### Calculated ionisation energy, band gap and electron affinity of films that contain silicon

The table below lists the ionisation energy, band gap and electron affinity of 8 films that contain silicon. I calculate all values with PBE in Quantum ESPRESSO. The geometries are those relaxed with PBEsol, a separate step with another method.

<table>
<tr><th>crystal</th><th>crystal structure</th><th>film</th><th>ionisation energy (eV)</th><th>band gap (eV)</th><th>electron affinity (eV)</th></tr>
<tr><td>Si3H(111)</td><td>–</td><td>9 Å, H-capped, H at the surface</td><td>4.83</td><td>1.1</td><td>3.710</td></tr>
<tr><td>Si2Ge2PN3O2(100)</td><td>–</td><td>10 Å, P at the surface</td><td>5.71</td><td>2.0</td><td>3.741</td></tr>
<tr><td>SiGeO4(001)</td><td>P-42_1m</td><td>5.6 Å</td><td>8.01</td><td>2.9</td><td>5.129</td></tr>
<tr><td>Zr3Si3S4O8(001)</td><td>–</td><td>8 Å, S at the surface</td><td>5.96</td><td>1.3</td><td>4.693</td></tr>
<tr><td>SiC(110)</td><td>zinc blende</td><td>9.2 Å, H-capped</td><td>5.11</td><td>2.0</td><td>3.084</td></tr>
<tr><td>Si3C(11-20)</td><td>P3m1</td><td>6.8 Å</td><td>4.71</td><td>0.2</td><td>4.529</td></tr>
<tr><td>HfSiC2(11-20)</td><td>R3m</td><td>9.8 Å</td><td>3.71</td><td>0.8</td><td>2.878</td></tr>
<tr><td>SiGe(100)</td><td>Pmma</td><td>7.9 Å, H-capped</td><td>4.60</td><td>1.3</td><td>3.323</td></tr>
</table>

On the whole, the ionisation energy rises with the electron affinity: where the electron affinity is larger, the ionisation energy tends to be higher too. Against this tendency, Si3C(11-20) has a larger electron affinity than SiC(110) (4.529 eV against 3.084 eV) and yet a lower ionisation energy (4.71 eV against 5.11 eV).

The crystals that contain oxygen (3 of them) have a mean electron affinity of 4.521 eV, the others one of 3.505 eV. HfSiC2(11-20) has the smallest electron affinity, 2.878 eV, and SiGeO4(001) the largest, 5.129 eV.